# Electronic permittivity and mean nearest-neighbour distance of crystals of space group I4mm that contain oxygen

The following values of the electronic permittivity and mean nearest-neighbour distance refer to 14 crystals of space group I4mm that contain oxygen and were obtained from PBEsol calculations performed with VASP.

| crystal | electronic relative permittivity | mean nearest-neighbour distance (Å) |
|---|---|---|
| KNa2LiO2 | 3.2 | 2.122 |
| KNa2AuO2 | 3.4 | 2.196 |
| KNa2AgO2 | 3.5 | 2.197 |
| TaSbO5 | 3.6 | 1.902 |
| WSnO5 | 3.6 | 1.860 |
| RbLaTiO4 | 4.2 | 2.175 |
| RbScTiO4 | 4.5 | 2.107 |
| LaLuMgO4 | 4.6 | 2.036 |
| LuMgAlO4 | 4.7 | 1.855 |
| LuMgScO4 | 4.9 | 1.922 |
| BaZr2PbO6 | 5.5 | 2.184 |
| HfSnPb2O6 | 6.0 | 2.140 |
| BaSrTi2O6 | 6.2 | 2.082 |
| ZrTiPb2O6 | 6.9 | 2.051 |

With 6.9, ZrTiPb2O6 shows the highest electronic permittivity of the set, while KNa2LiO2, with 3.2, shows the lowest. No consistent relation between the mean nearest-neighbour distance and the electronic permittivity can be seen in these data.